What follows is a table of volume per atom, band gap and formation energy for 9 crystals that contain magnesium, computed with CP2K 2026.2 at the PBE level. No calculation is needed for the mean atomic mass, which is obtained from the composition given by the formula.

```
crystal     structure  volume per atom (Å³)  mean atomic mass (u)  band gap (eV)  formation energy (eV/atom)
Mg6BiSbAs2       Fmm2                28.170                 62.64           0.00                     -0.3627
MgSiP2          I-42d                21.396                 28.58           1.74                     -0.4443
LiMgPdSb        F-43m                17.860                 64.86           0.00                     -0.5620
MgSiN2           R-3m                 8.724                 20.10           4.04                     -0.8915
Mg3Se2S          Imm2                26.172                 43.82           2.42                     -1.2564
MgV2O6           C2/m                13.820                 24.69           2.41                     -2.4251
MgPb2F6        I4/mmm                14.377                 61.41           4.62                     -2.7041
MgSc2O4        I4/mmm                11.229                 25.46           2.47                     -2.7768
MgHf2O5          Cmcm                13.333                 57.66           5.03                     -3.3451
```

As a rule, though not without exceptions, the crystals whose band gap is larger are those whose volume per atom is smaller. Set against LiMgPdSb, Mg3Se2S breaks the pattern: with 2.42 eV its band gap is larger than the 0.00 eV of LiMgPdSb, but with 26.172 Å³ its volume per atom is larger than the 17.860 Å³ of LiMgPdSb. With PBE, calculated band gaps tend to come out smaller than the measured values. The densities here are likely to be slightly too low, since PBE usually gives volumes a little larger than measured ones.